Band gaps in crystals that contain lutetium

For 8 crystals that contain lutetium, the band gaps given below were calculated with HSE06, using VASP 6.6.1. Structural relaxation preceded these calculations and was performed with LDA. The mean atomic mass is determined by the formula and requires no calculation.

| crystal | structure | mean atomic mass (u) | band gap (eV) |
|---|---|---|---|
| LuPtBi | half-Heusler | 193.0 | 0.00 |
| LuY2ScTa4O16 | C2 | 57.4 | 5.48 |
| LuYTa2O8 | C2 | 62.8 | 5.56 |
| LuInN2 | P3m1 | 79.5 | 1.99 |
| LaLuAl2O6 | R32 | 46.4 | 6.76 |
| LaLuO3 | P3m1 | 72.4 | 5.77 |
| La2LuAlO6 | R-3 | 57.6 | 6.36 |
| LuSc2AlO6 | R3 | 38.8 | 6.51 |

Of the crystals listed, LaLuAl2O6 has the largest band gap (6.76 eV) and LuPtBi the smallest (0.00 eV). A higher mean atomic mass tends to accompany a smaller band gap, though not in every case. LaLuO3 and LuY2ScTa4O16 are one exception. LaLuO3 has the higher mean atomic mass of the two, 72.4 u compared with 57.4 u, while its band gap, 5.77 eV, is larger than that of LuY2ScTa4O16, 5.48 eV. For the 3 crystals that contain aluminium, the band gap averages 6.54 eV. The remaining crystals average 3.76 eV.